We calculated the maximum atomic spin moments of 6 crystals of space group Fmmm. The method was PW91, and the program was FLEUR. The results fill the table below. The atom positions and cell shapes come from an earlier relaxation with PBE. The mean atomic mass is simply worked out from the chemical formula, not from the calculations.

| crystal | mean atomic mass (u) | max. spin moment of an atom (μB) |
|---|---|---|
| FeCoB | 41.86 | 1.9 |
| FePtB | 87.25 | 2.4 |
| Fe2Co | 56.87 | 2.6 |
| MnFeB | 40.53 | 1.8 |
| Fe2Ru | 70.92 | 2.6 |
| FeNiB | 41.78 | 1.8 |

There is a clear trend. A larger maximum atomic spin moment tends to come with a higher mean atomic mass. A few crystals may break it. The tendency does not hold for Fe2Co and FePtB. With 2.6 μB against 2.4 μB, Fe2Co has the larger maximum atomic spin moment, but with 56.87 u against 87.25 u, its mean atomic mass is lower.